The following table gives calculated mean nearest-neighbour distances for 14 crystals that contain tantalum. The calculations used r2SCAN and were carried out with GPAW. Mean atomic masses are included for reference. They follow from the formula of each crystal.

```
crystal             mean nearest-neighbour distance (Å)  mean atomic mass (u)
HfTaC2 (P-6m2)                                   2.1713                    96
TaNb2N3 (P-62m)                                  2.2184                    68
HfTaB2 (P4/mmm)                                  2.3476                    95
TaCo6W (P4/mmm)                                  2.5136                    90
TaCo3 (Cu3Au type)                               2.5519                    89
Ta2MoSi6 (C222)                                  2.5531                    70
Ta6SiGe (Pm-3)                                   2.6224                   148
Ta6WGe7 (C2/m)                                   2.6252                   127
TiTa3Mo4 (Cmm2)                                  2.7097                   122
TaMo7 (C2/m)                                     2.7317                   107
TaAlAgRu (F-43m)                                 2.7358                   104
TiTa (Pmmn)                                      2.7677                   114
TiTa (P4/nmm)                                    2.8237                   114
Ta3Al (P6_3/mmc)                                 2.8867                   142
```

- Of the crystals listed, Ta3Al has the largest mean nearest-neighbour distance (2.8867 Å) and HfTaC2 the smallest (2.1713 Å).
- A larger mean nearest-neighbour distance goes, for most of the crystals, with a higher mean atomic mass.
- One case that departs from this is TiTa (Pmmn), whose mean nearest-neighbour distance of 2.7677 Å exceeds the 2.6224 Å of Ta6SiGe, while its mean atomic mass of 114 u is lower than the 148 u of Ta6SiGe.